Crystals that contain lanthanum: band gap and effective electron mass

This table gives calculated band gap and effective electron mass for 9 crystals that contain lanthanum. The calculations used LAK and were run in VASP. The structures come from an earlier relaxation with r2SCAN. The mean atomic mass is not a calculated result. It follows from the formula.

| crystal | band gap (eV) | mean atomic mass (u) | electron mass (mₑ) |
|---|---|---|---|
| La2YAl3O9 (P4/mmm) | 3.9 | 39 | 0.53 |
| La2MgSiO6 (P4/mmm) | 3.8 | 43 | 0.57 |
| La2LuAl3O9 (Cmmm) | 4.0 | 45 | 0.53 |
| LaY3Zr4O14 (R-3m) | 3.8 | 45 | 0.81 |
| LaLuAl2O6 (P4/mmm) | 3.9 | 46 | 0.52 |
| La3YZr4O14 (R-3m) | 4.4 | 50 | 0.94 |
| LaAl2BiO6 (P4/mmm) | 3.7 | 50 | 0.46 |
| La2Zr2O7 (Fd-3m) | 4.7 | 52 | 1.14 |
| La2TaNbO8 (P2) | 4.1 | 57 | 2.39 |

As a rule, a larger effective electron mass comes with a larger band gap here, with some exceptions. LaY3Zr4O14 and La2LuAl3O9 run the other way. The effective electron mass of LaY3Zr4O14, at 0.81 mₑ, is larger than the 0.53 mₑ of La2LuAl3O9, yet the band gap of LaY3Zr4O14 is smaller, at 3.8 eV against 4.0 eV. La2MgSiO6 and LaLuAl2O6 are another exception. La2MgSiO6 has the larger effective electron mass (0.57 mₑ against 0.52 mₑ), yet its band gap is smaller than that of LaLuAl2O6: 3.8 eV against 3.9 eV. In the table, 3 crystals contain zirconium. Their mean band gap is 4.3 eV, compared with 3.9 eV for the rest. Of all entries, La2Zr2O7 has the largest band gap (4.7 eV) and LaAl2BiO6 the smallest band gap (3.7 eV). Some of these crystals exist only on paper. Whether the others can all be made is not something these calculations show.